## Static permittivity and elastic constant C12 of crystals of two elements

This table lists static permittivity and elastic constant C12 for 7 crystals of two elements, all calculated with PBE in VASP 6.6.1.

```
crystal             static relative permittivity  C12 (GPa)
LiH (rock salt)                            14.94      12.62
AgI (zinc blende)                           7.45      24.07
BeSe (zinc blende)                          7.79      49.22
SiC (P-6m2)                                10.62      82.73
GeO2 (Fd-3m)                                6.11      96.31
GaN (zinc blende)                          11.04     129.77
Ge3N4 (I-43d)                              12.30     140.65
```

Of all the crystals listed, Ge3N4 comes out with the highest elastic constant C12, 140.65 GPa, while LiH has the lowest, 12.62 GPa. Between static permittivity and elastic constant C12 there's no clear relation in this table.